In the table, calculated values of the density and mean nearest-neighbour distance are given for 7 crystals of two elements. The calculations were performed with the unnamed code at the r2SCAN level. The column for the mean atomic mass is given by the formula and does not depend on the calculations.

| crystal | structure | density (g/cm³) | mean nearest-neighbour distance (Å) | mean atomic mass (u) |
|---|---|---|---|---|
| Ta3Rh | Cu3Au type | 15.7 | 2.889 | 161.4 |
| InAu | P4/mmm | 12.5 | 2.846 | 155.9 |
| In3Ag5 | Amm2 | 9.5 | 2.931 | 110.5 |
| Ti3Pd | Cu3Au type | 6.4 | 2.843 | 62.5 |
| Ag3P | R-3m | 5.5 | 2.394 | 88.6 |
| Al5Ag | Pmmm | 4.1 | 2.828 | 40.5 |
| Si3C | P2_1/m | 2.6 | 2.018 | 24.1 |

Where the density is higher, the mean nearest-neighbour distance is mostly larger too. A departure from this tendency is seen for Ta3Rh and In3Ag5. Although the density of Ta3Rh (15.7 g/cm³) is higher than that of In3Ag5 (9.5 g/cm³), its mean nearest-neighbour distance is smaller, at 2.889 Å against 2.931 Å. The extremes of the mean nearest-neighbour distance are given by In3Ag5 with 2.931 Å at the upper end and by Si3C with 2.018 Å at the lower end.